# Table of mean nearest-neighbour distance, density and formation energy for crystals of space group R32

Here I have collected mean nearest-neighbour distance, density and formation energy for 9 crystals of space group R32. All values were calculated with r2SCAN+rVV10, using the unnamed code.

<table>
<tr><th>crystal</th><th>mean nearest-neighbour distance (Å)</th><th>density (g/cm³)</th><th>formation energy (eV/atom)</th></tr>
<tr><td>SrHfAl2O6</td><td>1.950</td><td>6.8</td><td>-3.35</td></tr>
<tr><td>AlB2N3</td><td>1.526</td><td>2.5</td><td>-0.93</td></tr>
<tr><td>Ba3SrSi8</td><td>2.728</td><td>4.1</td><td>-0.46</td></tr>
<tr><td>CaHfAl2O6</td><td>1.926</td><td>6.3</td><td>-3.41</td></tr>
<tr><td>MgHfAl2O6</td><td>1.900</td><td>6.3</td><td>-3.30</td></tr>
<tr><td>Al6AsN5</td><td>1.857</td><td>3.0</td><td>-0.82</td></tr>
<tr><td>Ga6AsN5</td><td>1.895</td><td>5.1</td><td>-0.11</td></tr>
<tr><td>GeSnO3</td><td>1.993</td><td>6.5</td><td>-1.31</td></tr>
<tr><td>B6AsN5</td><td>1.507</td><td>2.7</td><td>-0.75</td></tr>
</table>

Crystals with a higher density tend to have a larger mean nearest-neighbour distance as well, though not in every case. CaHfAl2O6 and Ba3SrSi8 go against this tendency. CaHfAl2O6 has the higher density (6.3 g/cm³ against 4.1 g/cm³), yet its mean nearest-neighbour distance is smaller (1.926 Å against 2.728 Å). Down the group the mean nearest-neighbour distance increases step by step: MgHfAl2O6 1.900 Å, CaHfAl2O6 1.926 Å, SrHfAl2O6 1.950 Å.